# Density of states near the Fermi level and mean nearest-neighbour distance for a set of films with (100) faces

The table lists 9 films with (100) faces with their density of states near the Fermi level and mean nearest-neighbour distance, all calculated with PBE in VASP.

```
crystal         crystal structure                     film  DOS within 0.2 eV of the Fermi level (states/eV per atom)  mean nearest-neighbour distance (Å)
Ir5S2O8(100)                    –   11 Å, S at the surface                                                        0.6                                 2.01
Hf4CuAu(100)                 C2/m                   17.2 Å                                                        1.2                                 2.86
Pd4S(100)                 P-42_1c                   10.4 Å                                                        0.9                                 2.32
TiMoC(100)                  I-4m2                    6.4 Å                                                        0.8                                 2.04
TaMo(100)                    Cmmm                    6.5 Å                                                        1.8                                 2.65
PtIrO4(100)               P-42_1m                    9.1 Å                                                        0.6                                 1.97
TiNiSi2(100)               Pmn2_1                    7.6 Å                                                        0.5                                 2.40
In5Bi3Sb2(100)                  –  12 Å, Sb at the surface                                                        0.4                                 3.05
Ni2WMo2(100)                 C2/m                    4.0 Å                                                        1.1                                 2.56
```

The mean nearest-neighbour distance is largest for In5Bi3Sb2(100) (3.05 Å) and smallest for PtIrO4(100) (1.97 Å). Knowing the density of states near the Fermi level of a crystal in this set says little about its mean nearest-neighbour distance.